For this exercise we took 20 crystals of three elements and calculated their formation energy and density of states near the Fermi level with PBEsol, using Quantum ESPRESSO. The results are in the table.

| crystal | formation energy (eV/atom) | DOS within 0.2 eV of the Fermi level (states/eV per atom) |
|---|---|---|
| Ge3Pb5C2 (I-4m2) | 0.8736 | 0.17 |
| Mo3Ge5Sn2 (I-4m2) | 0.5458 | 0.80 |
| Mg3NiC4 (Immm) | 0.2485 | 0.33 |
| B5Sb2N3 (R3m) | 0.2236 | 0.17 |
| Si3GeSn2 (Imm2) | 0.1264 | 0.09 |
| NiCu2Sn (Heusler) | 0.0169 | 0.42 |
| Cr3Ru3P2 (Pm) | −0.1084 | 0.87 |
| Zr4CuAg (C2/m) | −0.1186 | 0.67 |
| Ta2NbC3 (P-6) | −0.1230 | 0.61 |
| Cd3Te2Se (P-6m2) | −0.2495 | 0.33 |
| V6FePt (Pm-3) | −0.3359 | 0.72 |
| TaNbAl6 (P4/mmm) | −0.3785 | 0.13 |
| SrNiPt (Imma) | −0.4622 | 0.81 |
| HfTiSi4 (Amm2) | −0.6602 | 0.23 |
| Al2NiRh (Heusler) | −0.8202 | 0.60 |
| TiPdSi (P-62m) | −0.8873 | 0.56 |
| Hf2TaC3 (I4/mmm) | −0.9290 | 0.22 |
| ZnCdO2 (Pmmn) | −1.1720 | 0.13 |
| Ti3MoN2 (Imm2) | −1.2303 | 0.70 |
| HfTi4N5 (R-3m) | −1.9354 | 0.42 |

We also compared the formation energy with the density of states near the Fermi level, but in this table the two showed no clear relation. Of all the crystals, Cr3Ru3P2 had the highest density of states near the Fermi level (0.87 states/eV per atom), while Si3GeSn2 had the lowest (0.09 states/eV per atom).